**Results for point defects in crystals that contain oxygen: change in volume per atom, substitution energy and distance to the site's neighbours**

The table below lists the change in volume per atom, substitution energy and distance to the site's neighbours of 12 point defects in crystals that contain oxygen, which I calculated with PET-MAD-S 1.6 in UPET.

```
crystal,crystal structure,defect,change in volume (%),substitution energy (eV),mean distance to neighbours (Å)
Sr2TiRuO6,P4/mmm,"La-doped, cell of 40 atoms",0.33,-1.943,2.7203
NaNbO3,R3c,"Cd-doped, cell of 40 atoms",-0.24,2.285,2.4140
NaNO3,R-3c,"Li-doped, cell of 40 atoms",-2.79,0.024,2.2132
AlInCdO4,Imma,"Sb-doped, cell of 28 atoms",0.22,1.802,2.1420
TiO2,P2_1/c,"Zr-doped, cell of 24 atoms",3.39,-1.072,2.1251
AlGa3O6,R3,"In-doped, cell of 40 atoms",2.96,4.297,2.1230
PtRhO4,Cmmm,"In-doped, cell of 24 atoms",2.58,-1.347,2.0780
WGeO5,Pmma,"V-doped, cell of 28 atoms",0.06,0.629,2.0780
ReWO6,Fm-3m,"Nb-doped, cell of 32 atoms",0.85,-1.149,1.9446
RuO2,P4_2/mnm,"Al-doped, cell of 24 atoms",-1.62,-4.324,1.9124
HfNbO4,P-4m2,"V-doped, cell of 24 atoms",-1.71,3.871,1.8738
HfSnO4,Cmmm,"Si-doped, cell of 24 atoms",-4.89,4.034,1.8547
```

In terms of substitution energy, In-doped AlGa3O6 was at the top with 4.297 eV and Al-doped RuO2 at the bottom with -4.324 eV. The change in volume per atom did not follow the substitution energy in any clear way here. For the defect energies, the defects were neutral and atoms were exchanged with the pure elements.